**Summary of longitudinal speed of sound, Poisson's ratio, lattice parameter a and bulk modulus for crystals with the fcc structure**

The following table summarises longitudinal speed of sound, Poisson's ratio, lattice parameter a and bulk modulus for 11 crystals with the fcc structure. The values were computed in GPAW at the LDA level.

| crystal | longitudinal speed of sound (km/s) | Poisson's ratio | a (Å) | bulk modulus (GPa) |
|---|---|---|---|---|
| Al | 6.7 | 0.34 | 3.9861 | 84.8 |
| Ir | 5.7 | 0.24 | 3.8034 | 406.1 |
| Cu | 5.3 | 0.35 | 3.5274 | 187.7 |
| Au | 3.4 | 0.43 | 4.0715 | 194.2 |
| Ni | 6.5 | 0.30 | 3.4224 | 253.3 |
| Fe | 8.0 | 0.25 | 3.3808 | 347.4 |
| Ti | 5.8 | 0.38 | 3.9970 | 124.3 |
| Mn | 7.7 | 0.30 | 3.4316 | 333.7 |
| Pd | 4.9 | 0.38 | 3.8395 | 227.9 |
| Pb | 2.4 | 0.39 | 4.8674 | 52.5 |
| Pt | 4.3 | 0.39 | 3.8886 | 303.4 |

The lattice parameter a and the Poisson's ratio tend to rise together, with a larger lattice parameter a usually accompanied by a higher Poisson's ratio. The tendency does not hold for Ir compared with Ni. With lattice parameter a values of 3.8034 Å and 3.4224 Å, their Poisson's ratios are 0.24 and 0.30, so the Poisson's ratio of Ir is lower.